### Table of mean nearest-neighbour distance and surface energy across films with (11-20) faces

The following table gives calculated mean nearest-neighbour distance and surface energy for 15 films with (11-20) faces. The calculations used PET-OMat-S and were carried out in UPET.

| crystal | crystal structure | film | mean nearest-neighbour distance (Å) | surface energy (J/m²) |
|---|---|---|---|---|
| MgBC(11-20) | P-6m2 | 10.0 Å | 1.87 | 1.3 |
| ScB2(11-20) | P6/mmm | 10.9 Å | 1.99 | 2.9 |
| MgZnO2(11-20) | R-3m | 7.6 Å | 2.06 | 1.7 |
| TaNbC2(11-20) | R-3m | 4.8 Å | 2.18 | 3.0 |
| ScIn3C3(11-20) | P-6m2 | 9.5 Å | 2.19 | 0.2 |
| GaBAs2(11-20) | P3m1 | 9.3 Å | 2.20 | 0.3 |
| GaAlP2(11-20) | R3m | 9.6 Å | 2.36 | 0.8 |
| FeCo2(11-20) | P-3m1 | 4.9 Å | 2.40 | 2.4 |
| Al2Ga3As5(11-20) | R3m | 6.0 Å | 2.47 | 0.6 |
| NiAg(11-20) | WC type | 9.6 Å | 2.51 | 1.0 |
| CoPd(11-20) | R-3m | 7.9 Å | 2.51 | 1.7 |
| AgRu(11-20) | WC type | 4.0 Å | 2.58 | 1.5 |
| CsCrS2(11-20) | R-3m | 7.3 Å | 2.62 | 0.2 |
| RuW(11-20) | R-3m | 6.9 Å | 2.64 | 2.7 |
| Ti(11-20) | P6/mmm | 11.3 Å | 2.67 | 1.8 |

The largest mean nearest-neighbour distance in the table belongs to Ti(11-20), and the smallest mean nearest-neighbour distance belongs to MgBC(11-20). No clear trend links surface energy to mean nearest-neighbour distance in this set of crystals.